# Maximum gap near the Fermi level and defect formation energy of point defects in crystals that contain aluminium

The table lists maximum gap near the Fermi level and defect formation energy for 12 point defects in crystals that contain aluminium. All values were calculated with PBEsol in Quantum ESPRESSO 7.5.

| crystal | crystal structure | defect | max. gap near the Fermi level (eV) | defect formation energy (eV) |
|---|---|---|---|---|
| Al3Ga2Sb4P | R3m | Sb-on-Al antisite (next to 3 P and 1 Sb), cell of 30 atoms | 0.442 | 1.09 |
| AlGa3As2P2 | P3m1 | Al interstitial, cell of 33 atoms | 0.804 | 2.09 |
| Al2Ga3As3P2 | R3m | As-on-P antisite (next to 3 Al and 1 Ga), cell of 30 atoms | 0.938 | 0.23 |
| AlInCdO4 | R3m | In-on-Al antisite, cell of 28 atoms | 0.973 | 3.58 |
| AlIn3O6 | R3 | Al interstitial, cell of 41 atoms | 1.220 | 1.49 |
| Sc2AlIn2N5 | Imm2 | Sc-on-In antisite (site 2 of 2), cell of 30 atoms | 1.432 | -4.74 |
| InAlN2 | I-42d | Al-on-In antisite, cell of 32 atoms | 1.466 | -2.40 |
| Al5GaP6 | P31m | Ga-on-Al antisite (site 1 of 2), cell of 36 atoms | 1.599 | 0.37 |
| LiAlBr4 | Cmmm | Li vacancy, cell of 47 atoms | 2.466 | 3.57 |
| Al4GaN5 | R3m | Ga-on-Al antisite (site 2 of 4), cell of 40 atoms | 2.835 | 1.76 |
| Al2Ga2GeO8 | C2/m | Ga-on-Al antisite, cell of 26 atoms | 2.951 | 3.00 |
| LaAl2BiO6 | I-42m | La-on-Bi antisite, cell of 40 atoms | 3.274 | -6.35 |

Compare the two ends. The La-on-Bi antisite in LaAl2BiO6 shows the largest maximum gap near the Fermi level, 3.274 eV. The Sb-on-Al antisite in Al3Ga2Sb4P shows the smallest maximum gap near the Fermi level, 0.442 eV. Compare maximum gap near the Fermi level with defect formation energy. No clear pattern emerges in this table. The 4 crystals that contain phosphorus have a mean maximum gap near the Fermi level of 0.946 eV. The others average 2.077 eV. All defects here are neutral. Energies refer to atoms exchanged with the pure elements.